Below are 10 crystals that contain tantalum with their formation energy and maximum atomic spin moment. The values were calculated with PBE+D3(BJ), using GPAW 26.7.0.

| crystal | structure | formation energy (eV/atom) | max. spin moment of an atom (μB) |
|---|---|---|---|
| Ta2ReMoSe8 | P3m1 | -0.60 | 0.424 |
| Ta3VSe8 | P3m1 | -0.78 | 0.879 |
| TaV2MoS8 | P-6m2 | -1.03 | 0.786 |
| TaRe3Te2S6 | P-6m2 | -0.45 | 0.348 |
| Ta3VS8 | P3m1 | -1.13 | 0.738 |
| ZrHfTaVTe8 | P2/m | -0.57 | 1.512 |
| Ta3VSeS7 | P3m1 | -1.08 | 0.673 |
| TaVSnS6 | P312 | -0.81 | 1.211 |
| HfTaVSe6 | R3 | -0.91 | 1.439 |
| TaFeS4 | P3m1 | -0.81 | 1.606 |

The maximum atomic spin moment ranges from 0.348 μB for TaRe3Te2S6 to 1.606 μB for TaFeS4. Across these crystals, the formation energy says little about the maximum atomic spin moment.